Surface energy, density of states near the Fermi level and mean nearest-neighbour distance: results for films with (001) faces that contain rhodium

The table below lists surface energy, density of states near the Fermi level and mean nearest-neighbour distance for 6 films with (001) faces that contain rhodium, calculated with PBEsol in GPAW.

| crystal | crystal structure | film | surface energy (J/m²) | DOS within 0.2 eV of the Fermi level (states/eV per atom) | mean nearest-neighbour distance (Å) |
|---|---|---|---|---|---|
| RhRu2(001) | Cmcm | 4.3 Å | 2.76 | 1.461 | 2.5136 |
| RhSn(001) | P2_13 | 5.1 Å | 1.17 | 0.507 | 2.6288 |
| Rh3Te4(001) | C2/m | 5.9 Å | 1.21 | 0.868 | 2.5796 |
| Rh(001) | fcc | 3.8 Å | 2.77 | 2.254 | 2.5755 |
| RhGe(001) | Pnma | 9.7 Å | 1.82 | 0.526 | 2.4419 |
| RhTe2(001) | Pa-3 | 12.9 Å | 0.58 | 0.487 | 2.6065 |

Surface energy and mean nearest-neighbour distance tend to move in opposite directions: where surface energy is higher, mean nearest-neighbour distance is usually smaller. Compare Rh(001) and RhGe(001): Rh(001) has the higher surface energy (2.77 J/m², 1.82 J/m²), yet its mean nearest-neighbour distance of 2.5755 Å is larger than that of RhGe(001), 2.4419 Å.